The table lists the Debye temperature, mean nearest-neighbour distance and formation energy of 8 crystals of space group R-3 that contain oxygen, calculated with PBEsol in the unnamed code. No calculation enters the mean atomic mass, which the formula alone fixes.

```
crystal     elastic Debye temperature (K)  mean atomic mass (u)  mean nearest-neighbour distance (Å)  formation energy (eV/atom)
TeSeO6                                652                 37.82                                 1.83                       −0.58
In2CdSiO6                             477                 46.61                                 1.91                       −1.77
Ga2O3                                 577                 37.49                                 1.92                       −1.86
MgSnO3                                551                 38.20                                 2.04                       −2.16
MgGeO3                                693                 28.99                                 1.90                       −2.22
Sr3TeO6                               376                 48.65                                 2.10                       −2.40
MgSiO3                                916                 20.08                                 1.82                       −2.82
Lu6AlGaO12                            411                 66.93                                 2.03                       −3.33
```

The highest Debye temperature in the table belongs to MgSiO3, at 916 K, and the lowest to Sr3TeO6, at 376 K. Crystals with a higher mean atomic mass mostly have a lower Debye temperature.

TeSeO6 and Ga2O3 run against this tendency: TeSeO6 has the higher mean atomic mass (37.82 u against 37.49 u), yet its Debye temperature is higher, 652 K against 577 K. Down the group, the Debye temperature falls without a break: MgSiO3 916 K, MgGeO3 693 K, MgSnO3 551 K. Split by whether they contain magnesium, the crystals differ in mean Debye temperature: 720 K for those 3, 499 K for the others.